Here are 16 crystals of space group Cm with their effective electron mass, minimum direct gap and density. The values come from r2SCAN calculations run in VASP.

```
crystal         electron mass (mₑ)  minimum direct gap (eV)  density (g/cm³)
Y3Sc2In3N8                    0.42                      1.6             6.43
HfIn4Si2GeO14                 0.36                      3.2             5.76
BaSrSb2O6                     0.31                      2.0             6.34
Sc2Al3InCd3O12                0.41                      2.4             5.36
AlGa3In2As6                   0.05                      0.7             5.14
ScB3N4                        1.12                      1.2             3.22
BaMgI2F2                      0.90                      3.1             4.52
Al5InSb5As                    0.12                      1.0             4.43
AlGaIn4P6                     0.12                      1.4             4.31
MgSiO3                        0.45                      2.1             3.29
ScNb2AlO8                     1.16                      4.1             4.18
ZrTi2GeO8                     1.20                      3.3             4.49
Mg2GeSnO4                     2.06                      2.4             4.89
MgCd5SeS5                     0.17                      1.7             4.48
AlGa2Sb3                      0.05                      0.6             5.06
MgZnCd2S4                     0.20                      2.2             3.96
```

Y3Sc2In3N8 has the highest density in the table (6.43 g/cm³), and ScB3N4 has the lowest density (3.22 g/cm³). The effective electron mass and the density don't appear to be related in any obvious way here.